Calculated density of states near the Fermi level and lattice parameter c of crystals with the rutile structure

Listed here are 10 crystals with the rutile structure with their density of states near the Fermi level and lattice parameter c. The values were calculated with HSE06, using the unnamed code. The mean atomic mass requires no calculation beyond the formula itself.

```
crystal	mean atomic mass (u)	DOS within 0.2 eV of the Fermi level (states/eV per atom)	c (Å)
Ti2N	36.58	0.3	3.0007
CoGe2	68.06	0.3	3.0671
RuO2	44.36	0.2	3.0962
VS2	38.35	0.5	3.1338
IrO2	74.74	0.4	3.1340
TiSe2	68.60	0.1	3.5456
RuS2	55.06	0.3	3.6434
IrS2	85.45	0.7	3.6738
RuSe2	86.34	0.3	3.8314
IrSe2	116.72	0.9	3.8777
```

As a rule, though not without exceptions, the crystals whose lattice parameter c is larger also have the higher mean atomic mass. One exception is VS2: its lattice parameter c of 3.1338 Å is larger than the 3.0671 Å of CoGe2, but its mean atomic mass, 38.35 u, is lower than that of CoGe2, 68.06 u. RuS2 and IrO2 also depart from the tendency: RuS2 has the larger lattice parameter c (3.6434 Å against 3.1340 Å), yet its mean atomic mass of 55.06 u is lower than the 74.74 u of IrO2. Close agreement in lattice parameter c between VS2 and IrO2 (3.1338 Å against 3.1340 Å) is not matched in mean atomic mass, where the values are 38.35 u and 74.74 u. A mean lattice parameter c of 3.7516 Å is found for the 3 crystals that contain selenium, and one of 3.2499 Å for the remainder. Descending a group in one element gives the series IrO2 3.1340 Å, IrS2 3.6738 Å, IrSe2 3.8777 Å, and the lattice parameter c rises at every step.